The table lists minimum direct gap and volume per atom for 8 crystals that contain aluminium, calculated at the r2SCAN level with the unnamed code. The mean atomic mass needs no calculation of the crystal and is derived from the formula alone.

<table>
<tr><th>crystal</th><th>structure</th><th>minimum direct gap (eV)</th><th>volume per atom (Å³)</th><th>mean atomic mass (u)</th></tr>
<tr><td>ScAl3O6</td><td>R-3</td><td>5.812</td><td>9.79</td><td>22</td></tr>
<tr><td>Al3GaInSb5</td><td>R3m</td><td>0.472</td><td>30.44</td><td>87</td></tr>
<tr><td>Al4InN5</td><td>R-3m</td><td>3.836</td><td>9.10</td><td>29</td></tr>
<tr><td>AlCu2BS4</td><td>I-4</td><td>2.148</td><td>16.15</td><td>37</td></tr>
<tr><td>Al4O5</td><td>Cmcm</td><td>1.425</td><td>10.24</td><td>21</td></tr>
<tr><td>AlBN2</td><td>Pmc2_1</td><td>5.226</td><td>8.04</td><td>16</td></tr>
<tr><td>Al3InN4</td><td>Pm-3m</td><td>4.067</td><td>9.59</td><td>31</td></tr>
<tr><td>LuAlO3</td><td>P6_3/mmc</td><td>4.569</td><td>11.29</td><td>50</td></tr>
</table>

Where the mean atomic mass is higher, the volume per atom is mostly larger too. Compare Al4InN5 with Al4O5: the mean atomic mass is 29 u against 21 u, while the volume per atom is 9.10 Å³ against 10.24 Å³, so the volume per atom of Al4InN5 is smaller despite its higher mean atomic mass.

The mean volume per atom is 8.91 Å³ for the 3 crystals that contain nitrogen and 15.58 Å³ for all others. Al3GaInSb5 has the largest volume per atom in the table (30.44 Å³), and AlBN2 has the smallest volume per atom (8.04 Å³).